**Calculated defect formation energy, maximum atomic spin moment, outward shift of the neighbours and maximum shift of a host atom of point defects in crystals that contain vanadium**

For 9 point defects in crystals that contain vanadium, the defect formation energy, maximum atomic spin moment, outward shift of the neighbours and maximum shift of a host atom were calculated with PBEsol, using the unnamed plane-wave code. The table collects the results.

```
crystal   crystal structure                                      defect  defect formation energy (eV)  max. spin moment of an atom (μB)  mean outward shift of neighbours (Å)  max. shift of a host atom (Å)
Ti2VPt              Heusler                Pt vacancy, cell of 31 atoms                          4.69                              1.52                                  −0.1                          0.148
V2MnFe               P4/mmm                Mn vacancy, cell of 31 atoms                          2.11                              0.70                                  −0.1                          0.073
VClO                      –          O vacancy, sheet, cell of 23 atoms                          4.99                              1.53                                  −0.1                          0.064
Ta2V3Mn                R-3m         Mn-on-Ta antisite, cell of 24 atoms                          1.64                              2.48                                   0.0                          0.025
VAlCo2              Heusler                 V vacancy, cell of 31 atoms                          2.26                              0.77                                   0.1                          0.070
Li2VAlO4               Pmmn          Li-on-V antisite, cell of 32 atoms                         −1.96                              1.05                                   0.1                          0.201
ZrVSe4                   Pc  Se vacancy (site 1 of 4), cell of 23 atoms                          1.66                              1.55                                   0.1                          0.240
V2CuO6                  P-1   O vacancy (site 3 of 3), cell of 35 atoms                          2.64                              0.37                                   0.2                          0.560
VO2                P4_2/mnm                 O vacancy, cell of 23 atoms                          0.20                              1.01                                   0.3                          0.388
```

The maximum shift of a host atom ranges from 0.025 Å for the Mn-on-Ta antisite in Ta2V3Mn to 0.560 Å for the O vacancy in V2CuO6. In general, the outward shift of the neighbours is larger where the maximum shift of a host atom is larger, though not in every case.

The tendency does not hold for the Pt vacancy in Ti2VPt and the Mn-on-Ta antisite in Ta2V3Mn. The maximum shift of a host atom of the Pt vacancy in Ti2VPt is larger (0.148 Å against 0.025 Å), but its outward shift of the neighbours is smaller (−0.1 Å against 0.0 Å). Averaged over the 4 crystals that contain oxygen, the maximum shift of a host atom is 0.303 Å. For the remaining crystals it is 0.111 Å.